Computed lattice parameter a and density across crystals of the CsCl type

Calculations with CHGNet 0.3.0 in the chgnet package provided the lattice parameter a and density of 16 crystals of the CsCl type, which are summarized in the table below.

```
crystal  a (Å)  density (g/cm³)
CsI      4.676             4.22
CaHg     3.819             7.17
LiPb     3.560             7.88
ZrAl     3.394             5.02
ScPt     3.305            11.04
ZrCu     3.276             7.31
HfRu     3.247            13.56
MnAu     3.223            12.50
LiAg     3.197             5.83
VRu      3.013             9.23
AlRu     2.999             7.89
CoPd     2.984            10.33
MnAl     2.955             5.27
RuSi     2.938             8.46
GaNi     2.911             8.65
AlNi     2.886             5.92
```

No clear connection between the lattice parameter a and the density can be seen in these data. The lattice parameter a is almost equal for CoPd (2.984 Å) and MnAl (2.955 Å), whereas the density is 10.33 g/cm³ for the former and 5.27 g/cm³ for the latter.